Below are calculated values of mean nearest-neighbour distance, lattice parameter b and band gap for 6 crystals of space group Ama2 that contain nitrogen. The calculations used PBEsol in VASP 6.6.1. Measured band gaps are usually larger than those from PBEsol.

```
crystal,mean nearest-neighbour distance (Å),b (Å),band gap (eV)
Ga4As2PN,2.15,7.54,0.4
SrTaNO2,2.12,8.15,1.1
NbVN2,2.10,9.93,0.0
Ta3CN2,2.08,9.00,0.0
ScAl2InN4,1.94,6.65,2.2
Mg2SiSnN4,1.87,6.68,0.8
```

The lattice parameter b is largest for NbVN2, with 9.93 Å. It is smallest for ScAl2InN4, with 6.65 Å. Where the band gap is larger, the lattice parameter b is mostly smaller. Compare SrTaNO2 with Ga4As2PN. The band gap of SrTaNO2 is larger, at 1.1 eV versus 0.4 eV. Its lattice parameter b, at 8.15 Å versus 7.54 Å, is larger all the same.